Computed work function and density of states near the Fermi level of films with (11-20) faces

Below are work function and density of states near the Fermi level for 7 films with (11-20) faces. Every value comes from LDA calculations done in VASP 6.6.1. For the structures, a prior PBE relaxation was used.

```
crystal	crystal structure	film	work function (eV)	DOS within 0.2 eV of the Fermi level (states/eV per atom)
CaAl2GaAs(11-20)	P3m1	6.3 Å	4.2	0.42
TaN(11-20)	–	7 Å, Ta at the surface	4.7	0.55
TaNbC(11-20)	P3m1	4.7 Å	3.8	0.85
VNiF(11-20)	R3m	5.2 Å	4.6	0.86
Ti2O(11-20)	CdI2 type	7.4 Å	3.4	0.94
TiAl(11-20)	WC type	7.2 Å	3.6	0.98
Y2C(11-20)	R-3m	9.0 Å	2.9	1.01
```

There is a general tendency for a larger work function to come with a lower density of states near the Fermi level. Not every pair follows the tendency. The work function of TaN(11-20) is larger than that of CaAl2GaAs(11-20) (4.7 eV versus 4.2 eV), while its density of states near the Fermi level of 0.55 states/eV per atom is higher than the 0.42 states/eV per atom of CaAl2GaAs(11-20). At the top of the range sits TaN(11-20), with a work function of 4.7 eV. Y2C(11-20) is at the bottom with 2.9 eV.